For 18 crystals that contain gallium, the band gaps were calculated in VASP with HSE06. The results are tabulated here. Before these calculations, each structure was relaxed with r2SCAN. The mean atomic mass requires no calculation beyond the formula.

| crystal | structure | mean atomic mass (u) | band gap (eV) |
|---|---|---|---|
| AlGaTe5 | I-4 | 105 | 1.830 |
| Ga3B2N5 | I-4m2 | 30 | 4.260 |
| Ga2BiAs | P-4m2 | 106 | 0.000 |
| Ga3In2Sb3P2 | Imm2 | 87 | 0.960 |
| Y3GaCu4O8 | C2/m | 45 | 2.716 |
| Ga2In4AsP5 | Cm | 69 | 1.507 |
| Ga3Ru | P4_2/mnm | 78 | 0.827 |
| Al3Ga2Sb5 | I-4m2 | 83 | 1.286 |
| Sc2GaInS6 | P-6m2 | 47 | 1.121 |
| TaGaO4 | C2/m | 52 | 5.739 |
| Al3GaAsP3 | Pmm2 | 40 | 2.108 |
| Al3GaRu2 | C2 | 59 | 0.610 |
| GaInSb2 | Pmn2_1 | 107 | 0.485 |
| GaInSbP | Pmm2 | 84 | 0.353 |
| GaSiP | R3m | 43 | 1.668 |
| Ga2GeS | I-42d | 61 | 1.580 |
| GaCd2AgSe2S2 | Fmm2 | 78 | 1.789 |
| AlGaBi2 | P3m1 | 129 | 0.000 |

Where the band gap is larger, the mean atomic mass is usually lower. AlGaTe5 has a larger band gap than Al3GaRu2 (1.830 eV against 0.610 eV). Its mean atomic mass is nevertheless higher: 105 u against 59 u.